This table contains calculated values of change in volume per atom and substitution energy for 15 point defects in crystals that contain tin. The calculations used PBE+D3(BJ) and were carried out in VASP.

| crystal | crystal structure | defect | change in volume (%) | substitution energy (eV) |
|---|---|---|---|---|
| HfSnO4 | P-3m1 | Cl-doped, cell of 24 atoms | 10.0 | 2.20 |
| ReSnS4 | P-6m2 | I-doped, cell of 24 atoms | 3.1 | 1.19 |
| ZrSnS4 | P2/m | Br-doped, cell of 24 atoms | 2.7 | -0.79 |
| Sn2SeS3 | P2/m | Bi-doped, cell of 24 atoms | 1.6 | 1.38 |
| ZrSnTe2S2 | P3m1 | La-doped, cell of 24 atoms | 0.7 | -0.48 |
| ZrSnSe2S2 | P3m1 | As-doped, cell of 24 atoms | 0.1 | 1.83 |
| Sn2Te2SeS | P3m1 | Cl-doped, cell of 24 atoms | -0.4 | -1.31 |
| TiSn2Se6 | P-3m1 | In-doped, cell of 36 atoms | -0.6 | 0.35 |
| Pt2SnSe6 | P-3m1 | P-doped, cell of 36 atoms | -0.7 | 0.39 |
| TiSnSe4 | P-3m1 | V-doped, +1% biaxial strain in the (0001) plane, cell of 24 atoms | -0.8 | 1.70 |
| HfSnSe3S | P3m1 | Sb-doped, cell of 24 atoms | -0.8 | 2.38 |
| HfPtSnSe6 | P3m1 | Ti-doped, cell of 36 atoms | -1.5 | -1.90 |
| ZrSnTe4 | P-3m1 | Ga-doped, cell of 24 atoms | -2.0 | 0.08 |
| PtSn2Se4S2 | Cm | P-doped, cell of 27 atoms | -2.9 | 0.93 |
| PtSnSeS3 | Pm | V-doped, cell of 24 atoms | -3.8 | -0.11 |

The largest change in volume per atom in the table belongs to Cl-doped HfSnO4 (10.0 %), the smallest to V-doped PtSnSeS3 (-3.8 %). In this set of crystals, change in volume per atom shows no clear dependence on substitution energy.

The defects are neutral. Their energies refer to atoms exchanged with the pure elements.